Using GPAW 26.7.0 and the LDA method, we computed the maximum shift of a host atom, outward shift of the neighbours and defect formation energy for 9 point defects in crystals that contain titanium, and the table gathers them in one place.

```
crystal    crystal structure                                                            defect  max. shift of a host atom (Å)  mean outward shift of neighbours (Å)  defect formation energy (eV)
KLaTi2O6              P4/mmm                         O vacancy (site 3 of 3), cell of 39 atoms                            0.2                                  0.22                           6.2
TiNbO4                  Cmmm                                      Nb vacancy, cell of 23 atoms                            0.2                                  0.12                           5.7
BaSrTi2O6                 Cm                        Ti vacancy (site 1 of 2), cell of 29 atoms                            0.2                                  0.11                          15.7
Ti2TaRu3              P4/mmm                               Ta-on-Ti antisite, cell of 24 atoms                            0.0                                  0.02                           1.0
Hf3Ti2Ga3           P6_3/mcm                               Ti-on-Ga antisite, cell of 32 atoms                            0.1                                 -0.02                           1.6
TiVSi4                  P2/c                                       V vacancy, cell of 23 atoms                            0.1                                 -0.03                           3.3
Y2Ti2SiGe               P4mm  Ti-on-Y antisite (next to 1 Ge, 4 Si and 4 Ti), cell of 24 atoms                            0.1                                 -0.04                           0.7
HfTi3Si8                C222                        Ti vacancy (site 1 of 2), cell of 23 atoms                            0.1                                 -0.04                           4.1
TiAlWC                 P-3m1                                       W vacancy, cell of 31 atoms                            0.1                                 -0.09                           1.1
```

There is a general tendency in the table for a higher defect formation energy to go along with a larger maximum shift of a host atom. One exception is the Ta-on-Ti antisite in Ti2TaRu3. Its defect formation energy of 1.0 eV is higher than the 0.7 eV of the Ti-on-Y antisite in Y2Ti2SiGe, but its maximum shift of a host atom, at 0.0 Å, is smaller than that of the Ti-on-Y antisite in Y2Ti2SiGe, at 0.1 Å.

The defect formation energy ranges from 0.7 eV for the Ti-on-Y antisite in Y2Ti2SiGe up to 15.7 eV for the Ti vacancy in BaSrTi2O6. On average, the defect formation energy is 9.2 eV for the 3 crystals that contain oxygen and 2.0 eV for the remaining ones.

Each defect here is neutral, and its energy is defined with respect to the pure elements, with which atoms are exchanged.